A table of ionisation energy, electron affinity, band gap and mean nearest-neighbour distance for single layers

Here we look at 6 single layers. For each of them the table gives the ionisation energy, electron affinity, band gap and mean nearest-neighbour distance, calculated with PBEsol+D3 in SIESTA 5.4.2.

```
crystal  ionisation energy (eV)  electron affinity (eV)  band gap (eV)  mean nearest-neighbour distance (Å)
CdCl2                       7.9                     3.7            4.2                                 2.63
CdF2                        8.8                     4.9            3.9                                 2.25
CdBr2                       7.1                     3.5            3.6                                 2.77
Al2SeS                      6.0                     4.0            2.0                                 2.39
SiP                         5.7                     3.9            1.8                                 2.28
GeP                         5.6                     3.9            1.7                                 2.36
```

- The ionisation energy ranges from 5.6 eV for GeP to 8.8 eV for CdF2.
- If we compare the ionisation energy with the band gap, we see a general tendency for a higher ionisation energy to come with a larger band gap.
- The tendency is not without exceptions. Compare CdF2 with CdCl2: the ionisation energy of CdF2, 8.8 eV, is higher than the 7.9 eV of CdCl2, and yet the band gap of CdF2, 3.9 eV, is smaller than that of CdCl2, 4.2 eV.